A table of crystals that contain tellurium with volume per atom, formation energy and density

We ran PET-OMat-S in UPET on 10 crystals that contain tellurium. What came out is the volume per atom, formation energy and density you see in the table. The mean atomic mass is here for reference. It's fixed by the formula, not computed.

| crystal | structure | volume per atom (Å³) | mean atomic mass (u) | formation energy (eV/atom) | density (g/cm³) |
|---|---|---|---|---|---|
| HfTi2Te3 | P-62c | 22.3 | 109.50 | −0.633 | 8.17 |
| Mg3PtTe2Se2 | Pmmm | 23.2 | 85.14 | −0.637 | 6.09 |
| Ti3Te4 | C2/m | 24.4 | 93.43 | −0.733 | 6.35 |
| Ga2TeSe2 | P1 | 28.7 | 85.00 | −0.491 | 4.92 |
| TaVTe8 | P422 | 29.4 | 125.27 | −0.223 | 7.08 |
| CaTaTe3 | P6_3/mmc | 30.1 | 120.77 | −0.539 | 6.67 |
| Ge2Sb2Te3Se2 | Cm | 30.8 | 103.28 | −0.118 | 5.57 |
| InGeSnSb3Te8 | Pm | 31.7 | 120.87 | −0.062 | 6.33 |
| Pb2TeSe | Cm | 32.7 | 155.24 | −0.484 | 7.89 |
| InBiTeS2 | Imm2 | 38.8 | 103.10 | −0.241 | 4.41 |

Now compare the volume per atom with the formation energy. A larger volume per atom mostly comes with a higher formation energy. The trend isn't perfect. Compare Ti3Te4 with HfTi2Te3. Volume per atom: 24.4 Å³ and 22.3 Å³. Formation energy: −0.733 eV/atom and −0.633 eV/atom. So Ti3Te4 has the larger volume per atom, but its formation energy is lower. Same thing with Pb2TeSe and TaVTe8. Look at volume per atom first. Pb2TeSe is at 32.7 Å³ and TaVTe8 is at 29.4 Å³, so Pb2TeSe has the larger volume per atom. Now formation energy. Pb2TeSe is at −0.484 eV/atom and TaVTe8 is at −0.223 eV/atom. So the formation energy of Pb2TeSe is lower. The volume per atom runs from 22.3 Å³ for HfTi2Te3 up to 38.8 Å³ for InBiTeS2.